The table lists the electron affinity, maximum atomic spin moment and ionisation energy of 15 films that contain oxygen, calculated with r2SCAN in VASP. Geometries were taken from a prior relaxation with PBEsol.

```
crystal	crystal structure	film	electron affinity (eV)	max. spin moment of an atom (μB)	ionisation energy (eV)
TiNbO4(010)	Pnc2	9.3 Å	4.5	0.00	4.65
MoSnO4(110)	I4_1md	4.7 Å	3.8	0.00	6.88
Ti3O5(001)	Cmcm	5.0 Å	3.7	0.01	4.88
Ba2CuP2Se2O6(001)	–	13 Å, Se at the surface	6.1	0.49	6.13
Ba2CuP2O8(001)	–	13 Å, O at the surface	4.2	0.67	5.58
VO2(001)	rutile	4.2 Å	5.0	0.88	5.11
Ce2SO2(0001)	–	12 Å, S at the surface	5.7	0.95	5.70
NbVO4(010)	Pmma	3.9 Å	4.3	1.38	4.48
TiVO4(100)	P-42_1m	9.1 Å	5.5	1.47	5.84
NiP2O6(11-20)	P-31m	6.7 Å	5.4	1.71	7.76
CrO2(001)	P4_2/mnm	5.8 Å	5.7	2.77	6.74
Ta2FeO6(100)	P4_2/mnm	7.2 Å	4.9	3.66	5.29
MnWO4(001)	P2/c	10.0 Å	4.1	4.46	5.65
Sm2TeO2(101)	I4/mmm	3.8 Å	3.6	4.95	3.68
Gd2O3(0001)	P-3m1	17.5 Å	1.9	6.75	6.15
```

No clear connection between the electron affinity and the maximum atomic spin moment appears in these data. Splitting the table gives a mean maximum atomic spin moment of 0.49 μB for the 3 crystals that contain titanium and 2.39 μB for all others.